We report here the maximum atomic spin moments of 10 crystals that contain antimony, as calculated at the r2SCAN level in VASP. All calculations were carried out on structures relaxed beforehand with PBE+U. The mean atomic mass given in the table is derived from the composition alone and is not a result of the calculations.

| crystal | max. spin moment of an atom (μB) | mean atomic mass (u) |
|---|---|---|
| Na3Ni2SbO6 (C2/m) | 1.7 | 33.68 |
| Mn3Sb4O6F6 (I-43m) | 4.6 | 45.36 |
| Sr4Fe6SbO12 (Fmm2) | 4.0 | 43.45 |
| Ba5Mn2SbO10 (I4/mmm) | 3.5 | 59.90 |
| V3Cu4SbO8 (C2/m) | 1.9 | 41.05 |
| Zn2Cr3SbO8 (C2/m) | 2.9 | 38.32 |
| MnSbO3F (P2_1/c) | 4.5 | 40.62 |
| MnSb2F8 (P2_1/c) | 4.6 | 40.95 |
| V2Ga2Sb2O9 (Pbam) | 1.8 | 41.92 |
| Co3Sb4O6F6 (I-43m) | 2.7 | 45.99 |

The maximum atomic spin moment gives no useful indication of the mean atomic mass for the crystals listed here. The mean maximum atomic spin moment is 4.3 μB for the 4 crystals that contain manganese and 2.5 μB for those that do not. The calculations say nothing about the synthesisability of these crystals, some of which have been proposed only on paper.